### Exercise: mean nearest-neighbour distance and formation energy across crystals that contain indium

Using SevenNet with SevenNet-l3i5, mean nearest-neighbour distance and formation energy were computed for 12 crystals that contain indium, and these values make up the table below.

| crystal | structure | mean nearest-neighbour distance (Å) | formation energy (eV/atom) |
|---|---|---|---|
| AlInO3 | R3 | 1.97 | -2.18 |
| LaIn2 | Imma | 3.11 | -0.52 |
| ZnGa2In2CuO8 | Pm | 2.00 | -1.47 |
| In3Ni2Au | Cccm | 2.69 | -0.16 |
| Sc3InN4 | R-3m | 2.28 | -1.39 |
| AlInHgSe2S2 | C2 | 2.41 | -0.61 |
| InAuO | Cmme | 2.13 | -0.31 |
| Ga2InAs3 | Cmc2_1 | 2.52 | -0.30 |
| NbIn | R-3m | 2.93 | 0.16 |
| Sc3In5N8 | P222 | 2.13 | -0.57 |
| InSbTe3 | Immm | 3.12 | -0.15 |
| Sr2In2O5 | Ima2 | 2.19 | -2.11 |

Next, set formation energy against mean nearest-neighbour distance. On the whole, the crystals with a higher formation energy are those with a larger mean nearest-neighbour distance. InAuO runs against this trend. Its formation energy is higher than that of AlInHgSe2S2 (-0.31 eV/atom against -0.61 eV/atom), yet its mean nearest-neighbour distance is smaller (2.13 Å against 2.41 Å).